A table of ionisation energy and electron affinity for films that contain lead

For 17 films that contain lead we calculated the ionisation energy and electron affinity with r2SCAN, using VASP 6.6.1, and the results are collected in the table below. The geometries used here come from earlier relaxations with PBE.

```
crystal          crystal structure                     film  ionisation energy (eV)  electron affinity (eV)
GePbO4(010)                   Cmmm                   13.7 Å                   7.748                   7.529
Pb3Se2S(11-20)               P-3m1                    6.5 Å                   4.405                   4.386
GePb3C2(11-20)                P3m1                    8.0 Å                   4.316                   4.224
PbS(110)                 rock salt                   10.6 Å                   4.473                   4.195
Mg2Pb(110)            antifluorite                    9.8 Å                   3.697                   3.649
SnPb4Se5(100)               I4/mmm                    8.8 Å                   4.684                   3.582
SnPbTeS(11-20)                 R3m                    8.8 Å                   4.728                   3.571
Sn4PbSe5(100)               I4/mmm                    4.3 Å                   4.990                   3.516
Pb3TeSe2(100)                 Immm                   12.8 Å                   4.740                   3.417
Mg4SnPb(110)                     –  10 Å, Sn at the surface                   3.718                   3.393
PbTe(001)                rock salt                   13.1 Å                   4.814                   3.392
Mg4SiPb(110)                     –  10 Å, Si at the surface                   3.459                   3.327
Pb2SeS(11-20)                 R-3m                    8.6 Å                   4.873                   3.325
SnPbSeS(11-20)                 R3m                    4.3 Å                   4.902                   3.269
Pb5SeS4(11-20)                R-3m                    8.6 Å                   4.859                   3.245
Pb3TeSeS(11-20)               P3m1                    4.4 Å                   5.038                   3.221
Ba2PbO4(001)                I4/mmm                   20.1 Å                   4.159                   2.699
```

- Across the table, the ionisation energy ranges from 3.459 eV for Mg4SiPb(110) to 7.748 eV for GePbO4(010).
- The electron affinity does not follow the ionisation energy in any evident way here.
- For the 3 crystals that contain magnesium, the mean ionisation energy comes to 3.625 eV, and for the rest it comes to 4.909 eV.